Below are the ionisation energy, minimum direct gap, electron affinity and mean nearest-neighbour distance of 12 films that contain silicon, obtained from PBE calculations in GPAW 26.7.0.

```
crystal         crystal structure                    film  ionisation energy (eV)  minimum direct gap (eV)  electron affinity (eV)  mean nearest-neighbour distance (Å)
HfSiO4(110)              I4_1/amd                   9.4 Å                    7.86                    4.404                    3.45                                1.736
MgSiO3(11-20)                 R3c                   9.8 Å                    6.49                    3.367                    3.12                                1.752
SnSiO4(100)                   I-4                   5.3 Å                    7.71                    2.595                    5.21                                1.717
MgSiP2(010)                Pna2_1                   4.0 Å                    5.92                    1.703                    4.23                                2.243
Si5Te2O8(001)                   –  9 Å, Te at the surface                    5.65                    1.635                    4.10                                1.728
MgSiAs2(110)                I-42d                   4.2 Å                    5.38                    1.235                    4.24                                2.360
CuSi2P3(11-20)               P3m1                   3.7 Å                    5.36                    0.959                    4.50                                2.192
HfSiTe4(110)               Cmc2_1                  11.4 Å                    4.70                    0.556                    4.18                                2.688
Ba6SiGeI4(010)               Fdd2                   3.6 Å                    2.59                    0.515                    2.08                                3.266
Ti2SiTe6(010)                C2/m                   3.6 Å                    5.21                    0.494                    4.72                                2.590
SiGe5C2(11-20)                  –  7 Å, Si at the surface                    4.68                    0.471                    4.46                                2.086
Si2Ge2SnC(010)                 Cm                   7.4 Å                    4.58                    0.400                    4.28                                2.102
```

The smallest mean nearest-neighbour distance, 1.717 Å, belongs to SnSiO4(100), and the largest, 3.266 Å, to Ba6SiGeI4(010). Crystals with a higher ionisation energy tend to have a smaller mean nearest-neighbour distance. MgSiAs2(110) is an exception: its ionisation energy is higher than that of SiGe5C2(11-20) (5.38 eV against 4.68 eV), yet its mean nearest-neighbour distance is larger (2.360 Å against 2.086 Å).